## Films that contain titanium: work function, surface energy, density of states near the Fermi level and mean nearest-neighbour distance

This table holds calculated values of the work function, surface energy, density of states near the Fermi level and mean nearest-neighbour distance for 6 films that contain titanium, obtained with PBEsol in the unnamed code.

| crystal | crystal structure | film | work function (eV) | surface energy (J/m²) | DOS within 0.2 eV of the Fermi level (states/eV per atom) | mean nearest-neighbour distance (Å) |
|---|---|---|---|---|---|---|
| Ti2N(110) | rutile | 3.5 Å | 3.8 | 2.61 | 0.8 | 1.9995 |
| Ti4Al3(0001) | P6_3/m | 9.0 Å | 4.4 | 1.92 | 1.1 | 2.7102 |
| TiSiGe(100) | Fdd2 | 4.9 Å | 4.7 | 1.42 | 0.5 | 2.3531 |
| ZrTiNbN3(11-20) | P3m1 | 6.2 Å | 3.1 | 2.71 | 0.5 | 2.0436 |
| Ti3AlN4(11-20) | P3m1 | 4.8 Å | 3.4 | 1.70 | 0.4 | 1.8814 |
| TiVGe2(100) | Imm2 | 9.5 Å | 4.0 | 1.82 | 0.8 | 2.5306 |

In most cases, a crystal with a higher density of states near the Fermi level also has a larger mean nearest-neighbour distance. The tendency does not hold for Ti2N(110) and TiSiGe(100). With 0.8 states/eV per atom against 0.5 states/eV per atom, Ti2N(110) has the higher density of states near the Fermi level, yet its mean nearest-neighbour distance is smaller: 1.9995 Å against 2.3531 Å. Ti4Al3(0001) has the largest mean nearest-neighbour distance in the table, 2.7102 Å, and Ti3AlN4(11-20) has the smallest, 1.8814 Å.